Using VASP at the PBE level, we obtain the maximum atomic spin moment, volume per atom and formation energy of 10 crystals of three elements, listed in the table.

```
crystal,structure,max. spin moment of an atom (μB),volume per atom (Å³),formation energy (eV/atom)
TaCoGe,Pnma,0.0,14.1,-0.418
Zn3CoPd,P4/mmm,0.0,13.5,-0.209
Ti4Ni4Si7,I4/mmm,0.0,13.0,-0.712
Ca5NiCu4,P2_1/m,0.0,23.6,-0.153
FeMoB2,I4_1md,1.7,9.4,-0.384
TaVO4,R-3m,1.9,10.0,-2.400
YAlFe,Amm2,2.0,18.1,-0.299
Cr3GeB,I4/mcm,2.1,12.1,0.046
MnCd2Sn2,Imma,3.4,23.9,0.161
MnCrTe2,R3m,4.3,31.4,0.049
```

MnCd2Sn2 has the highest formation energy in the table (0.161 eV/atom), and TaVO4 has the lowest formation energy (−2.400 eV/atom). The table shows a tendency for the volume per atom to increase with the formation energy. A comparison of Cr3GeB and TaCoGe runs against this tendency. Cr3GeB has the higher formation energy of the two (0.046 eV/atom against −0.418 eV/atom), while its volume per atom (12.1 Å³) is smaller than that of TaCoGe (14.1 Å³).